### Computed Debye temperature, elastic constant C11 and longitudinal speed of sound for crystals that contain scandium

Calculated values of Debye temperature, elastic constant C11 and longitudinal speed of sound are given below for 17 crystals that contain scandium. All calculations were performed with PET-OMAD-S in UPET.

| crystal | elastic Debye temperature (K) | C11 (GPa) | longitudinal speed of sound (km/s) |
|---|---|---|---|
| ScAlBi2 (R-3m) | 187.2 | 79.9 | 3.314 |
| LaSc2S4I (P4/mmm) | 210.7 | 78.2 | 4.452 |
| ScIn3 (Cu3Au type) | 225.9 | 95.5 | 3.657 |
| ScAu (CsCl type) | 240.9 | 142.0 | 3.883 |
| NaSc2CuTe4 (P4/mmm) | 244.2 | 116.4 | 3.974 |
| ScAuSn (half-Heusler) | 260.0 | 134.9 | 4.096 |
| ScInPd2 (Heusler) | 265.8 | 147.7 | 4.398 |
| ScNiBi (half-Heusler) | 312.8 | 176.2 | 4.377 |
| ScNi2Sn (Heusler) | 356.8 | 176.9 | 5.098 |
| Y2Sc3GaN6 (R3) | 494.6 | 219.8 | 7.005 |
| YSc3P4 (R-3m) | 500.4 | 168.6 | 6.780 |
| YSc3In3N7 (R3m) | 581.9 | 344.9 | 7.054 |
| Y2ScInN4 (P4mm) | 584.8 | 315.3 | 7.111 |
| ScInN2 (P-3m1) | 612.4 | 363.9 | 7.229 |
| Sc3AlC (Pm-3m) | 630.5 | 217.5 | 7.981 |
| Sc2AlN3 (P-3m1) | 890.7 | 435.6 | 9.853 |
| Sc4AlN5 (R-3m) | 892.9 | 428.3 | 9.760 |

In general, the Debye temperature is higher where the elastic constant C11 is higher. An exception is seen for YSc3In3N7 and Sc3AlC: YSc3In3N7 has the higher elastic constant C11 of the two (344.9 GPa against 217.5 GPa), yet its Debye temperature is lower (581.9 K against 630.5 K).